Bulk modulus and elastic constant C33 in crystals that contain nickel

The table lists the bulk modulus and elastic constant C33 of 12 crystals that contain nickel, all calculated with PET-OMat-S in UPET.

```
crystal             bulk modulus (GPa)  C33 (GPa)
NiPtF6 (R-3)                        38         88
NiPdSi4 (R-3m)                     132        178
Co5Ni2Pt3 (P4/mmm)                 122        188
NiIr2Si6 (P-3m1)                   165        223
Co2NiIrSi8 (R3m)                   147        226
Nb8GaNi2Si (P422)                  177        270
CoNi9Pt2 (P4/mmm)                  203        281
VFeNi3Pt3 (P-4m2)                  204        281
Ta2CoNiSi2 (R3m)                   195        312
Ta7Ni6 (R-3m)                      201        341
MnFeNi9Pt (P3m1)                   190        354
Co2Ni2Pt (R3m)                     200        361
```

We find the highest elastic constant C33 for Co2Ni2Pt, at 361 GPa, and the lowest elastic constant C33 for NiPtF6, at 88 GPa. The bulk modulus and the elastic constant C33 mostly go up together in this table. CoNi9Pt2 and MnFeNi9Pt break the tendency. The bulk modulus is higher for CoNi9Pt2 (203 GPa, against 190 GPa), while the elastic constant C33 is lower for CoNi9Pt2 (281 GPa, against 354 GPa).